Volume per atom and maximum atomic spin moment for a set of crystals of four elements

This table gives calculated values of volume per atom and maximum atomic spin moment for 15 crystals of four elements. The calculations were done with PBE+U in VASP. Only the mean atomic mass column was not calculated in this way: it is taken from the formula.

| crystal | structure | mean atomic mass (u) | volume per atom (Å³) | max. spin moment of an atom (μB) |
|---|---|---|---|---|
| Li2Cr3NiO8 | R-3m | 25.47 | 10.32 | 2.2 |
| Sr3V3B2O12 | P-62m | 31.46 | 12.31 | 1.1 |
| LiMnRuO4 | Imma | 32.42 | 11.17 | 4.0 |
| V4ZnCoO8 | I-4 | 32.58 | 11.21 | 2.7 |
| LiCrSnO4 | Imma | 34.52 | 11.77 | 3.0 |
| Rb3LiV2O7 | C222_1 | 36.71 | 18.39 | 0.0 |
| BaCrSiO5 | C2/c | 37.18 | 13.01 | 2.4 |
| BaCr2Ni2O8 | P1 | 37.44 | 12.96 | 1.8 |
| Mn3FeSn2O8 | C2/m | 41.86 | 12.77 | 4.6 |
| Eu2Al2Fe15C3 | R-3m | 55.98 | 12.60 | 6.7 |
| CrTlAg2F6 | P4/mnc | 58.61 | 16.66 | 2.9 |
| VFeBi2O6 | C2/c | 62.07 | 13.02 | 3.7 |
| Tl2CoSiO4 | Pc | 69.97 | 15.84 | 2.7 |
| Eu3Pd6PtB2 | R-3m | 109.26 | 17.64 | 6.8 |
| BaLi4Eu2Pb8 | C2/m | 141.77 | 29.60 | 6.8 |

There is a tendency here: the larger the volume per atom, the higher the mean atomic mass. It does not hold for every pair. Not every pair follows this. The mean atomic mass of Rb3LiV2O7 (36.71 u) is lower than that of Eu2Al2Fe15C3 (55.98 u), even though Rb3LiV2O7 has a larger volume per atom, 18.39 Å³ against 12.60 Å³.

The same thing happens with Sr3V3B2O12 and V4ZnCoO8. Although Sr3V3B2O12 has a larger volume per atom than V4ZnCoO8 (12.31 Å³ versus 11.21 Å³), its mean atomic mass is lower (31.46 u versus 32.58 u). The largest volume per atom in this table is that of BaLi4Eu2Pb8, 29.60 Å³, while the smallest is that of Li2Cr3NiO8, 10.32 Å³. Among the crystals in the table, 3 contain europium. Their mean volume per atom is 19.95 Å³, whereas the mean for the others is 13.29 Å³.